Calculated formation energy, density and volume per atom of crystals that contain hafnium

Listed below are the formation energy, density and volume per atom of 9 crystals that contain hafnium, as calculated in VASP with PBE. The column for the mean atomic mass is derived from the formula of each crystal rather than from the calculations.

\begin{tabular}{lrrrrr}
\hline
crystal & structure & mean atomic mass (u) & formation energy (eV/atom) & density (g/cm³) & volume per atom (Å³) \\
\hline
HfTi2VO8 & P422 & 37.8 & -2.84 & 6.252 & 10.030 \\
SrSc2HfO6 & R32 & 45.2 & -3.23 & 5.783 & 12.980 \\
ZrHfZn2 & P4mm & 100.1 & -0.16 & 8.912 & 18.654 \\
Hf2RuSiN4 & Pmmm & 67.8 & -0.78 & 10.539 & 10.678 \\
Hf2TiTaO8 & P2/m & 59.5 & -3.17 & 8.153 & 12.114 \\
HfSnPb2O6 & P4/mmm & 80.8 & -1.96 & 9.456 & 14.181 \\
HfRuSn2O6 & C2/m & 61.3 & -1.70 & 7.737 & 13.155 \\
HfNb4C2N3 & R-3m & 61.6 & -0.94 & 9.127 & 11.210 \\
ZrHf2Ti3C2N4 & Amm2 & 56.0 & -1.47 & 8.385 & 11.088 \\
\hline
\end{tabular}

Among these crystals, the formation energy is highest for ZrHfZn2 (-0.16 eV/atom) and lowest for SrSc2HfO6 (-3.23 eV/atom). On the whole, the formation energy is higher where the density is higher. The tendency does not hold for HfSnPb2O6 and ZrHfZn2. The density is 9.456 g/cm³ for HfSnPb2O6 and 8.912 g/cm³ for ZrHfZn2, but the formation energy of HfSnPb2O6, -1.96 eV/atom, is lower than the -0.16 eV/atom of ZrHfZn2.